**Crystals of space group P2/m: shear modulus, volume per atom, density and minimum optical phonon frequency**

Entries: 16 crystals of space group P2/m. For each, shear modulus, volume per atom, density and minimum optical phonon frequency as calculated with MACE-MPA-0 (MACE 0.3.16).

```
crystal,shear modulus (GPa),volume per atom (Å³),density (g/cm³),min. optical phonon at Γ (cm⁻¹)
CaTiCd4Sb4,12.04,27.124,6.27,14
AlIn3Cu4O8,41.03,13.285,5.89,39
TiTa3O8,75.63,11.715,8.49,60
CuAuSnBi,18.91,22.866,10.68,30
Co3NiTe4,45.04,18.004,8.60,60
NiPt7,61.55,15.218,19.43,50
Ge2Sn4Se3S3,23.21,24.724,5.33,-101
AlCu5,42.95,12.380,7.71,81
Ta2VMn,79.20,15.341,12.66,102
Fe7Co,99.45,11.831,7.89,115
Mn2Fe3Ni5,82.70,11.578,8.19,111
RhIr3O8,76.39,11.066,10.10,99
W3MoSi8,195.34,13.522,8.93,129
Ti3Al2Ga,70.83,15.969,4.63,118
CrNiPdPt,74.11,14.104,12.13,61
CrCuWS4,15.24,20.056,5.06,-112
```

CaTiCd4Sb4 has the largest volume per atom in the table, 27.124 Å³. RhIr3O8 has the smallest, 11.066 Å³. Crystals with a larger volume per atom mostly have a lower shear modulus. Counterexample: volume per atom of Ta2VMn is larger than that of AlCu5 (15.341 Å³, 12.380 Å³), yet the shear modulus of Ta2VMn is higher (79.20 GPa, 42.95 GPa). AlIn3Cu4O8 and W3MoSi8: nearly equal volume per atom (13.285 Å³, 13.522 Å³), clearly different shear modulus (41.03 GPa, 195.34 GPa). Mean volume per atom: 12.022 Å³ for the 3 crystals that contain oxygen, 17.132 Å³ for the others.

In the table below, a negative phonon frequency stands for an imaginary one. Where such a value appears, the structure is not stable as given.